We used SIESTA with vdW-DF-cx to calculate the Fermi velocity and density of states near the Fermi level of 8 crystals of three elements, and the table summarizes what came out. Each structure was first relaxed with PBEsol, and these calculations started from the result. The column of mean atomic masses is derived from the formulas, not from the calculations.

| crystal | structure | mean atomic mass (u) | mean Fermi velocity (×10⁵ m/s) | DOS within 0.2 eV of the Fermi level (states/eV per atom) |
|---|---|---|---|---|
| Ni2RhMo | P3m1 | 79.1 | 2.640 | 1.29 |
| ZnCo2Ge | Heusler | 64.0 | 2.603 | 0.66 |
| TaNbW2 | P2/m | 160.4 | 6.022 | 0.66 |
| LuIn2Pt | P4/mmm | 149.9 | 6.957 | 0.54 |
| Ti2SeS | P-6m2 | 51.7 | 2.546 | 0.53 |
| ZrHfN2 | P-6m2 | 74.4 | 6.391 | 0.26 |
| AlAuTe2 | R3m | 119.8 | 3.678 | 0.19 |
| HfWN2 | P-6m2 | 97.6 | 2.784 | 0.18 |

The mean atomic mass and the Fermi velocity broadly rise together: a higher mean atomic mass usually comes with a higher Fermi velocity. AlAuTe2 and ZrHfN2 run against this tendency. Although the mean atomic mass of AlAuTe2 is higher, 119.8 u as against 74.4 u, its Fermi velocity (3.678 ×10⁵ m/s) is lower than that of ZrHfN2 (6.391 ×10⁵ m/s). Of all the crystals listed, LuIn2Pt has the highest Fermi velocity (6.957 ×10⁵ m/s) and Ti2SeS the lowest (2.546 ×10⁵ m/s).